# Calculated values of density and band gap for crystals of space group R-3m that contain potassium

In the table that follows, 10 crystals of space group R-3m that contain potassium are listed together with their density and band gap. These values were not measured but calculated, with r2SCAN in VASP 6.6.1. Unlike the other columns, the mean atomic mass was not calculated but taken from the chemical formula.

| crystal | mean atomic mass (u) | density (g/cm³) | band gap (eV) |
|---|---|---|---|
| KAgCl2 | 54 | 3.555 | 3.08 |
| K2ICl | 60 | 2.673 | 4.38 |
| KNaF2 | 25 | 2.750 | 6.99 |
| KAgF2 | 46 | 4.641 | 2.17 |
| K2IBr | 71 | 2.950 | 4.44 |
| K | 39 | 0.811 | 0.00 |
| K2IF | 56 | 3.126 | 3.63 |
| KTaO3 | 54 | 7.016 | 0.56 |
| RbKF2 | 41 | 3.287 | 6.64 |
| K2BrF | 44 | 2.791 | 4.73 |

The values of the density spanned the range between K, with 0.811 g/cm³, and KTaO3, with 7.016 g/cm³. Across these crystals, the band gap did not follow the density in any recognisable way. The series K2IF 3.126 g/cm³, K2ICl 2.673 g/cm³, K2IBr 2.950 g/cm³, in which one element moved down its group, showed no steady trend in the density.